Here are mean nearest-neighbour distance and band gap for 8 crystals of space group P6_3mc. Every value was calculated with rev-vdW-DF2, using VASP.

```
crystal  mean nearest-neighbour distance (Å)  band gap (eV)
SnO2                                   2.116           1.51
PbO                                    2.337           1.20
WAsBr                                  2.582           0.63
SnS2                                   2.594           1.00
MnTe2                                  2.663           0.00
SnSe2                                  2.746           0.15
LuAuSn                                 2.835           0.00
SnTe2                                  3.030           0.00
```

Mostly, the crystals with a larger band gap show a smaller mean nearest-neighbour distance. Not every crystal follows the trend. For SnS2 the band gap is 1.00 eV, larger than the 0.63 eV of WAsBr, and still its mean nearest-neighbour distance (2.594 Å) is larger than that of WAsBr (2.582 Å).